## Point defects in crystals that contain iodine: outward shift of the neighbours and defect formation energy

Here are 11 point defects in crystals that contain iodine with their outward shift of the neighbours and defect formation energy. These values come from PBEsol calculations run in VASP 6.6.1.

```
crystal      crystal structure                                      defect  mean outward shift of neighbours (Å)  defect formation energy (eV)
CsI                  rock salt                 I vacancy, cell of 31 atoms                                  0.00                         0.261
SrCaAsI                   Pmm2                Sr vacancy, cell of 31 atoms                                 -0.92                         2.530
CaMg2I6                      –         Mg vacancy, sheet, cell of 26 atoms                                 -0.10                         4.607
HfIN                         –          N vacancy, sheet, cell of 23 atoms                                  0.02                         3.604
MgI2                         –          I vacancy, sheet, cell of 35 atoms                                 -0.06                         3.434
La2C2IBr                     –   Br-on-I antisite, sheet, cell of 24 atoms                                 -0.01                        -0.538
LaCI                         –          I vacancy, sheet, cell of 23 atoms                                  0.12                         2.758
Cs2Mg2I3Br3              P-6m2  Cs vacancy (site 2 of 2), cell of 29 atoms                                  0.02                         4.239
KLiAgI3                   Pmm2                Li vacancy, cell of 23 atoms                                 -0.02                         2.885
NaI                  rock salt                 I vacancy, cell of 31 atoms                                 -0.08                         0.795
NaAlI4                    Pnma                Na vacancy, cell of 23 atoms                                 -0.02                         3.403
```

In this set, the Mg vacancy in CaMg2I6 has the highest defect formation energy, 4.607 eV, and the Br-on-I antisite in La2C2IBr the lowest, -0.538 eV. There is no clear trend linking outward shift of the neighbours and defect formation energy among the entries here. The mean defect formation energy is 4.093 eV for the 3 crystals that contain magnesium and 1.962 eV for all the others.

The defect energies are for neutral defects, with atoms taken from or given to the pure elements.